This table collects calculated volume per atom and minimum direct gap for 16 crystals that contain mercury, obtained with PBE in VASP 6.6.1.

```
crystal               volume per atom (Å³)  minimum direct gap (eV)
Mg2HgO3 (Immm)                        11.6                    1.129
ZrTa2HgO8 (Cm)                        13.8                    1.740
Hg3WPb3Sb2O14 (P321)                  18.8                    1.742
Al2HgS4 (spinel)                      20.1                    1.277
Zn4HgS5 (I-4m2)                       21.4                    1.180
Zn2HgS3 (P6_3mc)                      22.3                    0.641
ZnHgSeS (P3m1)                        25.2                    0.184
Hg4GeS6 (Cc)                          25.3                    0.353
CdHgS2 (Pmm2)                         26.6                    0.187
MgHgSe2 (R3m)                         28.8                    0.224
Cs2CdHgCl6 (Fm-3m)                    30.9                    0.476
MgHgTeSe (R3m)                        31.9                    0.197
MgZn5Hg2Te8 (P3m1)                    31.9                    0.290
HgCl2 (I-42d)                         36.7                    2.137
HgPb3Te4 (R3m)                        44.8                    0.537
Hg2TeS (Imma)                         45.2                    2.003
```

Among these crystals, the minimum direct gap is largest for HgCl2 (2.137 eV) and smallest for ZnHgSeS (0.184 eV). The volume per atom does not follow the minimum direct gap in any clear way for these crystals. The 3 crystals that contain selenium have a mean minimum direct gap of 0.202 eV, while the others have one of 1.053 eV. The densities from PBE are usually slightly too low, because the volumes it gives are slightly larger than measured.